Table of electron affinity, ionisation energy and minimum direct gap, calculated with LDA in Quantum ESPRESSO, covering 11 films that contain arsenic. Structures were relaxed beforehand with PBEsol.

| crystal | crystal structure | film | electron affinity (eV) | ionisation energy (eV) | minimum direct gap (eV) |
|---|---|---|---|---|---|
| Al5SbAs4(11-20) | R3m | 8.2 Å | 4.488 | 5.36 | 1.205 |
| Al5As3P2(100) | I-4m2 | 5.9 Å | 5.361 | 5.60 | 0.488 |
| In2SbAs(110) | – | 9 Å, Sb at the surface | 4.112 | 4.61 | 0.502 |
| Al2Ga4Sb3As3(11-20) | – | 8 Å, Sb at the surface | 4.272 | 4.70 | 0.903 |
| GaIn2As3(11-20) | P3m1 | 8.4 Å | 4.274 | 5.12 | 0.845 |
| AlBAsN(11-20) | R3m | 9.8 Å | 4.253 | 4.92 | 0.869 |
| ZnGeAsP(11-20) | R3m | 7.8 Å | 4.910 | 5.26 | 0.652 |
| InAs(110) | – | 9 Å, As at the surface | 4.338 | 5.07 | 0.737 |
| AlGa4As4P(100) | I-4m2 | 8.0 Å | 4.340 | 5.27 | 1.192 |
| Ga3SbAs2(10-10) | – | 10 Å, Sb at the surface | 4.182 | 4.34 | 0.269 |
| AlGa2As3(11-20) | – | 8 Å, As at the surface | 4.335 | 5.31 | 1.325 |

Most crystals with a larger electron affinity have a higher ionisation energy too, but the trend is not strict. Compare ZnGeAsP(11-20) with AlGa2As3(11-20): ZnGeAsP(11-20) has the larger electron affinity (4.910 eV against 4.335 eV) but the lower ionisation energy (5.26 eV against 5.31 eV). Range of ionisation energy: from 4.34 eV for Ga3SbAs2(10-10) up to 5.60 eV for Al5As3P2(100). For the 4 entries that contain antimony, the mean ionisation energy comes to 4.75 eV, against 5.22 eV for the others.